Calculations with LDA in Quantum ESPRESSO provided the net spin moments per atom of the 8 crystals that contain oxygen in the table. Atomic positions and cell parameters were taken from earlier relaxations with rev-vdW-DF2. Unlike the other columns, the mean atomic mass was derived from the formula.

| crystal | structure | net moment per atom (μB) | mean atomic mass (u) |
|---|---|---|---|
| CdCu2Pb3O6 | P4mm | 0.0 | 80 |
| CdCu2Sn3O6 | P4mm | 0.0 | 58 |
| NiPdW2O8 | Immm | 0.1 | 55 |
| CrBrO | Pmmn | 1.0 | 49 |
| TiMnBr2O2 | Pmm2 | 0.8 | 49 |
| FeSbO3 | P4mm | 0.0 | 45 |
| Sr3Co2Cl2O5 | I4/mmm | 0.3 | 44 |
| VMoO5 | P4/n | 0.0 | 32 |

The data give no indication of a systematic dependence of the mean atomic mass on the net spin moment per atom.